The data cover 10 crystals of two elements. Their minimum direct gaps were computed in Elk at the PBE+SOC level. The crystal structures had been relaxed with PBE before these calculations. The column with the mean atomic mass comes from the formula alone.

```json
[
  {"crystal": "TlI (CsCl type)", "minimum direct gap (eV)": 1.822, "mean atomic mass (u)": 166},
  {"crystal": "CsAu (CsCl type)", "minimum direct gap (eV)": 1.548, "mean atomic mass (u)": 165},
  {"crystal": "CsI (CsCl type)", "minimum direct gap (eV)": 3.455, "mean atomic mass (u)": 130},
  {"crystal": "InI (CsCl type)", "minimum direct gap (eV)": 1.127, "mean atomic mass (u)": 121},
  {"crystal": "CdTe (zinc blende)", "minimum direct gap (eV)": 0.305, "mean atomic mass (u)": 120},
  {"crystal": "RbI (rock salt)", "minimum direct gap (eV)": 3.469, "mean atomic mass (u)": 106},
  {"crystal": "InP (zinc blende)", "minimum direct gap (eV)": 0.417, "mean atomic mass (u)": 73},
  {"crystal": "TiGe (zinc blende)", "minimum direct gap (eV)": 0.206, "mean atomic mass (u)": 60},
  {"crystal": "SiGe (zinc blende)", "minimum direct gap (eV)": 1.286, "mean atomic mass (u)": 50},
  {"crystal": "MgS (zinc blende)", "minimum direct gap (eV)": 3.337, "mean atomic mass (u)": 28}
]
```

The largest minimum direct gap in the table belongs to RbI, at 3.469 eV. The smallest belongs to TiGe, at 0.206 eV. No clear link between the mean atomic mass and the minimum direct gap appears in these data. Among the crystals, 4 contain iodine. Their mean minimum direct gap is 2.468 eV, against 1.183 eV for the rest.